Logged here are 9 crystals that contain cadmium with their band gap, effective electron mass and effective hole mass, computed at the mBJ level using VASP. These runs used structures relaxed previously with PBE. The mean atomic mass given in the table is simply taken from the formula of each crystal.

```
crystal     structure  band gap (eV)  electron mass (mₑ)  hole mass (mₑ)  mean atomic mass (u)
CdHg4Se4S        Imm2            0.4               0.053            0.14                   126
Zn3Cd4Te7        Imm2            1.8               0.148            0.37                   110
Cd5HgTe3S3         Pm            1.1               0.168            0.37                   103
Zn2CdHgSe4       P3m1            1.3               0.146            0.43                    95
RbCd2AsSe       I-4m2            0.5               0.107            0.17                    93
Cd4TeSeS2          Pm            1.4               0.202            0.42                    90
BeCd2SeS2        P3m1            2.1               0.250            0.52                    63
MgZn2Cd2S5        R3m            3.0               0.288            0.74                    54
Zn5Cd2O7          R3m            1.6               0.326            1.25                    47
```

Of the crystals listed, Zn5Cd2O7 has the largest effective hole mass, at 1.25 mₑ, whilst CdHg4Se4S has the smallest, at 0.14 mₑ. There is a general tendency in the table for a larger effective hole mass to go with a larger effective electron mass, although it does not hold for every pair.

Zn2CdHgSe4 goes against this: its effective hole mass is larger than that of Cd5HgTe3S3 (0.43 mₑ against 0.37 mₑ), yet its effective electron mass is smaller (0.146 mₑ against 0.168 mₑ). Averaged over the 4 crystals that contain zinc, the effective hole mass is 0.70 mₑ. For the remainder the average is 0.32 mₑ.